# Computed bulk modulus and density for crystals of space group P-6m2 that contain cadmium

Here we look at 9 crystals of space group P-6m2 that contain cadmium. For each one, PBEsol calculations in VASP gave the bulk modulus and density shown in the table.

```json
[
  {"crystal": "CdAgHCO3", "bulk modulus (GPa)": 82.3, "density (g/cm³)": 5.59},
  {"crystal": "Mg2Cd3Ag3", "bulk modulus (GPa)": 77.7, "density (g/cm³)": 8.00},
  {"crystal": "Al3Cd", "bulk modulus (GPa)": 75.1, "density (g/cm³)": 4.56},
  {"crystal": "MgCdSe2", "bulk modulus (GPa)": 54.1, "density (g/cm³)": 4.74},
  {"crystal": "BaCdPt", "bulk modulus (GPa)": 52.0, "density (g/cm³)": 8.85},
  {"crystal": "Mg6InCd", "bulk modulus (GPa)": 43.3, "density (g/cm³)": 3.58},
  {"crystal": "CaCdAsCl", "bulk modulus (GPa)": 42.1, "density (g/cm³)": 3.91},
  {"crystal": "Mg7Cd", "bulk modulus (GPa)": 40.5, "density (g/cm³)": 2.68},
  {"crystal": "CaCdAsBr", "bulk modulus (GPa)": 39.5, "density (g/cm³)": 4.27}
]
```

BaCdPt has the highest density, 8.85 g/cm³, and Mg7Cd the lowest, 2.68 g/cm³. As a rule, the higher the bulk modulus, the higher the density, though not without exceptions. BaCdPt and CdAgHCO3 break the rule: CdAgHCO3 has a higher bulk modulus (82.3 GPa against 52.0 GPa) and still a lower density (5.59 g/cm³ against 8.85 g/cm³).